Maximum shift of a host atom and outward shift of the neighbours of indium vacancies

The table lists the maximum shift of a host atom and outward shift of the neighbours of 11 indium vacancies. All values were calculated with PBEsol in VASP.

```
crystal,crystal structure,defect,max. shift of a host atom (Å),mean outward shift of neighbours (Å)
In7Bi,P-6m2,"In vacancy (site 1 of 3), cell of 23 atoms",0.186,-0.1
AlGaIn2O6,Cm,"In vacancy (4-fold site), cell of 29 atoms",0.337,-0.1
GaIn4As3P2,R3m,"In vacancy (site 2 of 4), cell of 29 atoms",0.481,-0.4
GaIn3As2P2,P3m1,"In vacancy (next to 4 P), cell of 31 atoms",0.281,-0.2
In3Sb2As,I-4m2,"In vacancy (next to 4 Sb), cell of 29 atoms",0.538,-0.5
AlInSbAs,P3m1,"In vacancy (next to 4 Sb), cell of 35 atoms",0.655,-0.6
AlGaInP3,P3m1,"In vacancy, cell of 23 atoms",0.384,-0.3
GaIn2Te2Se,P3m1,"In vacancy (next to 6 Te), cell of 23 atoms",0.250,0.0
Sc4In3N7,R-3m,"In vacancy (site 2 of 2), cell of 41 atoms",0.162,0.2
InN,rock salt,"In vacancy, cell of 31 atoms",0.156,0.2
YIn3,Cu3Au type,"In vacancy, cell of 31 atoms",0.096,0.0
```

In most cases, the crystal with the larger maximum shift of a host atom has the smaller outward shift of the neighbours. Compare the In vacancy in Sc4In3N7 with the In vacancy in YIn3. The maximum shift of a host atom is larger for the In vacancy in Sc4In3N7 (0.162 Å against 0.096 Å). The outward shift of the neighbours is larger for the In vacancy in Sc4In3N7 (0.2 Å against 0.0 Å). This runs against the tendency. The 4 crystals that contain arsenic have a mean outward shift of the neighbours of -0.4 Å. The remaining crystals have a mean of 0.0 Å.